# Computed density, longitudinal speed of sound, volume per atom and transverse speed of sound for crystals that contain selenium

Using Stillinger-Weber in LAMMPS, we calculated the density, longitudinal speed of sound, volume per atom and transverse speed of sound of 10 crystals that contain selenium, and the results are listed below.

| crystal | structure | density (g/cm³) | longitudinal speed of sound (km/s) | volume per atom (Å³) | transverse speed of sound (km/s) |
|---|---|---|---|---|---|
| ZnCdHgSe3 | C222_1 | 6.530 | 3.71 | 26.079 | 1.960 |
| Cd5TeSe2S2 | I-4m2 | 5.476 | 4.14 | 27.647 | 2.366 |
| ZnHg5SeS5 | P2 | 7.338 | 3.60 | 24.659 | 1.740 |
| Cd6TeSe3S2 | Pm | 5.519 | 4.15 | 27.659 | 2.377 |
| Cd4Te3Se | Pmm2 | 5.855 | 3.56 | 32.311 | 1.935 |
| Hg4TeSe2S | Amm2 | 8.128 | 3.06 | 28.603 | 1.490 |
| Hg5TeSeS3 | Imm2 | 7.964 | 3.23 | 27.223 | 1.549 |
| Zn6TeSe3S2 | C2 | 4.977 | 4.94 | 22.826 | 2.583 |
| Zn3TeSe2 | I-4m2 | 5.391 | 4.63 | 24.728 | 2.401 |
| Zn8TeSe2S5 | Pm | 4.604 | 5.31 | 21.839 | 2.710 |

The highest transverse speed of sound in the table belongs to Zn8TeSe2S5 (2.710 km/s). The lowest transverse speed of sound belongs to Hg4TeSe2S (1.490 km/s). There is a general tendency for the longitudinal speed of sound to be higher in crystals whose transverse speed of sound is higher. Exceptions exist. Take Cd4Te3Se: its transverse speed of sound, 1.935 km/s, is higher than that of ZnHg5SeS5, 1.740 km/s. Yet its longitudinal speed of sound, 3.56 km/s, is lower than that of ZnHg5SeS5, 3.60 km/s.